The table covers 11 crystals of space group I4mm. Their minimum optical phonon frequency and elastic constant C12 were obtained from calculations with PBEsol in the unnamed plane-wave code.

```
crystal    min. optical phonon at Γ (cm⁻¹)  C12 (GPa)
KNa2AgO2                             85.02         13
SrMg2InSn                            69.55         24
LaBiTeO2                             54.43         52
YScInN3                              96.60         75
ZrTi3Ge2                            115.06        131
WSiGe                               186.07        134
Al3NiRu                             155.72        142
AlNiAg                              140.68        142
InNiCu                              152.06        142
Ti2VC2N                             238.77        190
HfNbVN3                             100.86        280
```

A higher minimum optical phonon frequency mostly goes with a higher elastic constant C12. The trend does not hold for WSiGe compared with HfNbVN3. With a minimum optical phonon frequency of 186.07 cm⁻¹ against 100.86 cm⁻¹, WSiGe still has the lower elastic constant C12, 134 GPa against 280 GPa. Of all entries, the elastic constant C12 is highest for HfNbVN3, at 280 GPa, and lowest for KNa2AgO2, at 13 GPa. The mean elastic constant C12 is 182 GPa for the 3 crystals that contain nitrogen and 98 GPa for all others.